Results for crystals that contain silicon: minimum direct gaps

For 11 crystals that contain silicon, I calculated the minimum direct gaps with WC as implemented in Quantum ESPRESSO 7.5. The results are collected in the following table. Prior to these calculations, the crystal structures were relaxed with PBEsol. Note on the mean atomic mass: it follows from the formula and does not depend on the calculations.

```
crystal             minimum direct gap (eV)  mean atomic mass (u)
SiO2 (P2_13)                          5.720                    20
SiO2 (rutile)                         5.319                    20
Ti3Si3N8 (P-6)                        2.140                    24
Sc2TiSiO7 (Cm)                        4.192                    25
Ge2SiN4 (R3m)                         1.866                    33
Zr3Si3N8 (P-6)                        2.038                    34
Y2SiGeO7 (Cm)                         4.469                    36
HfSiO4 (P-6m2)                        4.929                    45
SiGe (wurtzite)                       0.358                    50
SiGe (zinc blende)                    1.476                    50
HfSiC2 (R3m)                          1.211                    58
```

Of the crystals in the table, SiO2 (P2_13) has the largest minimum direct gap (5.720 eV) and SiGe (wurtzite) the smallest (0.358 eV). Looking at the minimum direct gaps and mean atomic masses together, a larger minimum direct gap is mostly accompanied by a lower mean atomic mass. The tendency does not hold for HfSiO4 and Ti3Si3N8. The minimum direct gap of HfSiO4 is larger (4.929 eV, against 2.140 eV for Ti3Si3N8). Its mean atomic mass is higher (45 u, against 24 u). Separating the 5 crystals that contain oxygen from the rest gives mean minimum direct gaps of 4.926 eV and 1.515 eV, respectively.